Using VASP 6.6.1 with PBEsol, I calculated the band gap, shear modulus and elastic constant C44 of 14 crystals of four elements, and these are the values.

```
crystal     structure  band gap (eV)  shear modulus (GPa)  C44 (GPa)
NaInCd2Se4      I-42m           0.90                   11      15.68
LiMgPdSn        F-43m           0.00                   42      69.76
In3SbPN          P3m1           0.00                   22      18.21
Zn2Cd2TeS3        R3m           0.00                   18      13.49
TaMo2CN2         P3m1           0.00                  217     193.72
Zn3CdSe2S2        R3m           1.21                   26      21.94
TiAlRhRu         P4mm           0.00                  109     104.57
SrTiGaIr        F-43m           0.40                   14       7.14
CuAgPdGe        F-43m           0.00                   20      56.53
MgCd3Se2S2        R3m           0.82                   16      13.91
TiSnPb2O6       Fm-3m           2.57                   48      31.05
GaIn5As3P3       P3m1           0.00                   30      25.08
Li2TaSbO6         R-3           3.05                  105     123.54
In4GeSb2Te      I-42m           0.00                   20      26.00
```

Broadly, the elastic constant C44 rises with the shear modulus across the table, though not in every case. GaIn5As3P3 and CuAgPdGe go against this. GaIn5As3P3 has the higher shear modulus of the two (30 GPa against 20 GPa), but its elastic constant C44 of 25.08 GPa is lower than the 56.53 GPa of CuAgPdGe.

I also see the tendency broken for Zn2Cd2TeS3 against NaInCd2Se4. With 18 GPa, Zn2Cd2TeS3 has a higher shear modulus than NaInCd2Se4 (11 GPa), while its elastic constant C44 (13.49 GPa) is lower than that of NaInCd2Se4 (15.68 GPa). The 4 crystals that contain cadmium have a mean elastic constant C44 of 16.25 GPa, the others one of 65.56 GPa. Of all entries, TaMo2CN2 shows the highest elastic constant C44, at 193.72 GPa, while the lowest elastic constant C44 belongs to SrTiGaIr, at 7.14 GPa.